### Band gaps for a set of crystals that contain nitrogen

Listed: band gaps of 10 crystals that contain nitrogen, computed with PBE0 in the unnamed plane-wave code. The mean atomic mass is not a calculated result. It follows from the formula.

```
crystal    structure  mean atomic mass (u)  band gap (eV)
H4NF          P6_3mc                     6           8.59
BN              Fmm2                    12           6.21
NH4Br          P-43m                    16           6.15
KCSN            Pbcm                    24           6.07
AlN      zinc blende                    20           5.29
GaN      zinc blende                    42           3.70
Mg3PN          Pm-3m                    24           3.19
LaN        rock salt                    76           1.46
InN         wurtzite                    64           1.28
InN      zinc blende                    64           1.06
```

Where the mean atomic mass is higher, the band gap is usually smaller. Compare LaN (mean atomic mass 76 u, band gap 1.46 eV) with InN (zinc blende) (mean atomic mass 64 u, band gap 1.06 eV). LaN has the higher mean atomic mass, yet the larger band gap.